Calculations with LDA, run in VASP, provide the density, mean nearest-neighbour distance and density of states near the Fermi level of the 17 crystals that contain tantalum listed below. Unlike the other columns, the mean atomic mass is determined by the formula alone and was not calculated.

| crystal | structure | density (g/cm³) | mean nearest-neighbour distance (Å) | mean atomic mass (u) | DOS within 0.2 eV of the Fermi level (states/eV per atom) |
|---|---|---|---|---|---|
| TaW5 | P2/m | 19.333 | 2.7094 | 183 | 0.378 |
| Ta2Te | P-3m1 | 14.046 | 2.8073 | 163 | 0.829 |
| TaV2W3 | Cmmm | 15.591 | 2.6064 | 139 | 0.763 |
| TaCoIrRu | Pmmm | 16.543 | 2.6517 | 133 | 0.852 |
| Ta2CuRu | I4/mmm | 14.885 | 2.7291 | 132 | 0.704 |
| Ta2C | P-31m | 15.416 | 2.1585 | 125 | 0.369 |
| Ta3SiGe2 | P-3m1 | 11.700 | 2.5466 | 119 | 0.668 |
| HfTaCN | R3m | 14.481 | 2.2087 | 96 | 0.286 |
| HfTaPb2O6 | P4/mmm | 10.880 | 2.1733 | 87 | 0.351 |
| TiTaN | P4/nmm | 11.165 | 2.1213 | 81 | 0.901 |
| TaSO | Pmn2_1 | 8.488 | 2.1033 | 76 | 0.534 |
| TiTaSi2Ge2 | F222 | 8.173 | 2.5658 | 72 | 0.274 |
| TiTaN2 | P4/mmm | 10.895 | 2.1332 | 64 | 0.410 |
| TaVC2 | R-3m | 10.886 | 2.1180 | 64 | 0.393 |
| TiTaC2 | P4/mmm | 10.169 | 2.1718 | 63 | 0.293 |
| Zr4TaC5 | I4/mmm | 8.270 | 2.2629 | 61 | 0.206 |
| TaMoB4 | Pmmm | 10.162 | 1.9585 | 53 | 0.379 |

At the upper end of the range of densities stands TaW5 with 19.333 g/cm³, and at the lower end TiTaSi2Ge2 with 8.173 g/cm³. As a rule, those crystals whose density is higher also have a mean atomic mass that is higher. Not every pair follows the trend. Ta2C, whose density is higher than that of Ta2Te (15.416 g/cm³ versus 14.046 g/cm³), has a mean atomic mass of 125 u, which is lower than the 163 u found for Ta2Te. In spite of heavier atoms, Ta2Te falls below Ta2C in density, since the volume per atom of Ta2Te, 19.289 Å³, is greater than that of Ta2C, 13.425 Å³. For the 4 crystals that contain titanium, the density averages 10.101 g/cm³. The other crystals have a mean value of 13.129 g/cm³.